The table below lists the volume per atom and band gap of 8 crystals that contain oxygen, calculated with vdW-DF-C09 in SIESTA. The mean atomic mass column does not come from the calculations but from the chemical formula.

| crystal | mean atomic mass (u) | volume per atom (Å³) | band gap (eV) |
|---|---|---|---|
| ZnO (P4_2/mnm) | 40.69 | 12.245 | 0.93 |
| CuBiO2 (Immm) | 76.13 | 16.383 | 0.45 |
| Sc2SnPbO6 (P4/mmm) | 51.18 | 14.467 | 0.00 |
| HfO2 (fluorite) | 70.16 | 10.688 | 3.75 |
| AlGaIn2O6 (P-6m2) | 42.23 | 11.511 | 1.59 |
| MgZn2O3 (Cm) | 33.84 | 11.933 | 1.57 |
| BaSnO3 (cubic perovskite) | 60.81 | 14.311 | 0.32 |
| Ba2Tl2CuO6 (I4/mmm) | 76.63 | 15.673 | 0.00 |

- As a rule, a larger volume per atom goes with a smaller band gap in this table, with some exceptions.
- This does not hold for CuBiO2 and Sc2SnPbO6. Although CuBiO2 has a larger volume per atom, 16.383 Å³ against 14.467 Å³, its band gap of 0.45 eV is larger than the 0.00 eV of Sc2SnPbO6.
- CuBiO2 has the largest volume per atom in the table, 16.383 Å³, and HfO2 the smallest, 10.688 Å³.